Crystals that contain arsenic: formation energy, longitudinal speed of sound and elastic constant C11

We calculated the formation energy, longitudinal speed of sound and elastic constant C11 of 11 crystals that contain arsenic with PBE, using GPAW, and collected the results in the table.

```
crystal    structure  formation energy (eV/atom)  longitudinal speed of sound (km/s)  C11 (GPa)
BaCuRuAs2      I-4m2                      −0.492                                3.75      118.6
NbAs          I4_1md                      −0.695                                5.97      269.5
LaAs       rock salt                      −1.565                                4.46      150.9
GaAs        wurtzite                      −0.336                                4.75      118.8
In3AsP2        I-4m2                      −0.250                                4.44      102.6
In2AsP          P3m1                      −0.241                                4.25       93.6
BeGeAs2        I-42d                      −0.180                                5.42      120.5
Al2SbAs          R3m                      −0.294                                5.09      105.2
TaAs          I4_1md                      −0.539                                4.96      283.2
In4Sb3As       P-43m                      −0.150                                3.47       56.5
In2AsP           R3m                      −0.248                                4.28       96.9
```

Start with the extremes: the elastic constant C11 is highest for TaAs, at 283.2 GPa, and lowest for In4Sb3As, at 56.5 GPa. There is a clear tendency in the table. Crystals whose formation energy is higher usually have an elastic constant C11 that is lower. Not every pair follows this. For BeGeAs2 and In3AsP2 the formation energy is −0.180 eV/atom and −0.250 eV/atom, and the elastic constant C11 is 120.5 GPa and 102.6 GPa, so BeGeAs2 has the higher formation energy but the higher elastic constant C11. The 4 crystals that contain indium have a mean elastic constant C11 of 87.4 GPa, the others one of 166.7 GPa.